For 9 films with (11-20) faces, the band gap and surface energy given here come from PBEsol calculations run in ABINIT.

| crystal | crystal structure | film | band gap (eV) | surface energy (J/m²) |
|---|---|---|---|---|
| TiSiC2(11-20) | R3m | 7.9 Å | 0.7 | 2.13 |
| CaPbTe2(11-20) | R-3m | 9.0 Å | 1.4 | 0.47 |
| AlP(11-20) | wurtzite | 9.6 Å | 1.8 | 0.91 |
| Li3N(11-20) | P6/mmm | 12.6 Å | 0.7 | 0.90 |
| CdHgS2(11-20) | R3m | 8.3 Å | 1.1 | 0.32 |
| Hg2SeS(11-20) | P3m1 | 6.4 Å | 1.2 | 0.19 |
| CsNbF6(11-20) | R-3 | 8.0 Å | 5.7 | 0.07 |
| CaSi2(11-20) | R-3m | 7.7 Å | 0.0 | 1.00 |
| LiAlS2(11-20) | P3m1 | 11.3 Å | 2.4 | 0.31 |

The band gap tends to run against the surface energy: a higher surface energy usually comes with a smaller band gap. Compare AlP(11-20) with CdHgS2(11-20): the surface energy is 0.91 J/m² against 0.32 J/m², while the band gap is 1.8 eV against 1.1 eV, so the band gap of AlP(11-20) is larger despite its higher surface energy. The surface energy ranges from 0.07 J/m² for CsNbF6(11-20) to 2.13 J/m² for TiSiC2(11-20). The 3 crystals that contain sulfur have a mean surface energy of 0.27 J/m², the others one of 0.91 J/m².